Crystals that contain indium: calculated minimum optical phonon frequency, maximum zone-centre phonon frequency without LO shift, effective hole mass and minimum direct gap

We calculated the minimum optical phonon frequency, maximum zone-centre phonon frequency without LO shift, effective hole mass and minimum direct gap of 6 crystals that contain indium with optB88-vdW in CP2K 2026.2. The table gives the values.

```
crystal    structure  min. optical phonon at Γ (cm⁻¹)  max. phonon at Γ, no LO shift (cm⁻¹)  hole mass (mₑ)  minimum direct gap (eV)
GaInS2         P-3m1                             20.0                                315.11             0.2                      0.6
KInSe2         P-4m2                             39.2                                213.59             1.7                      0.7
InSe            C2/m                             53.5                                203.93             0.3                      1.0
K2GaInS4         I-4                             63.1                                346.39             0.7                      1.9
LiInSe2        P-4m2                             66.0                                361.65             0.4                      1.1
Li2GaInS4        I-4                            100.9                                405.23             0.7                      2.3
```

- A higher minimum optical phonon frequency tended to go with a larger minimum direct gap in this set.
- Comparing LiInSe2 with K2GaInS4 went against the tendency: the minimum optical phonon frequency of LiInSe2 was higher (66.0 cm⁻¹ against 63.1 cm⁻¹), yet its minimum direct gap was smaller (1.1 eV against 1.9 eV).
- Li2GaInS4 gave the largest minimum direct gap of all the crystals listed (2.3 eV), and GaInS2 gave the smallest minimum direct gap (0.6 eV).